# Minimum direct gap, effective electron mass and density for crystals that contain selenium

The unnamed code was used with r2SCAN to calculate the minimum direct gap, effective electron mass and density of the 12 crystals that contain selenium tabulated below.

\begin{tabular}{lrrr}
\hline
crystal & minimum direct gap (eV) & electron mass (mₑ) & density (g/cm³) \\
\hline
Bi2SeO6 (Ccce) & 2.77 & 0.5 & 7.862 \\
In2Ag2TeSe3 (C2) & 0.42 & 0.1 & 5.699 \\
Zn6TeSe5 (P3m1) & 1.00 & 0.1 & 5.340 \\
NbCu3Se3S (R3m) & 2.03 & 1.1 & 5.176 \\
BiSbSe4 (Cmcm) & 0.52 & 1.0 & 5.116 \\
ZnSiPbSe4 (I-4) & 1.69 & 0.6 & 5.035 \\
Y2Se3 (Immm) & 2.23 & 0.4 & 4.684 \\
ScAgSe2 (I-42d) & 2.25 & 1.0 & 4.666 \\
Al2Ag2SeS3 (C2) & 2.32 & 0.2 & 4.195 \\
LiInSeS (I2\_12\_12\_1) & 2.40 & 0.3 & 3.946 \\
CaSeO4 (Cmcm) & 5.06 & 0.6 & 3.635 \\
MgSe (zinc blende) & 3.33 & 0.2 & 3.261 \\
\hline
\end{tabular}

Sorting by effective electron mass does not bring the values of minimum direct gap into any recognisable order. Whether each of these crystals can be made is not shown by the calculations, and some of them exist only on paper.